Using GPAW 26.7.0 with r2SCAN+D3(BJ), we computed the lattice parameter b, mean nearest-neighbour distance and lattice parameter c of 6 crystals of space group Pnma that contain iodine. The table gives the values.

| crystal | b (Å) | mean nearest-neighbour distance (Å) | c (Å) |
|---|---|---|---|
| AsSI | 3.861 | 2.4888 | 10.04 |
| SbSI | 4.085 | 2.6837 | 10.24 |
| SbSeI | 4.140 | 2.7891 | 10.51 |
| BiSI | 4.175 | 2.7987 | 10.38 |
| BiSeI | 4.230 | 2.8912 | 10.69 |
| BaI2 | 5.311 | 3.5247 | 10.74 |

There was no exception: listing the crystals by mean nearest-neighbour distance listed them by lattice parameter b as well. At the top of the range for mean nearest-neighbour distance was BaI2 with 3.5247 Å. At the bottom was AsSI with 2.4888 Å. Replacing one element by heavier members of its group gave the series AsSI 2.4888 Å, SbSI 2.6837 Å, BiSI 2.7987 Å. The mean nearest-neighbour distance increased at each step.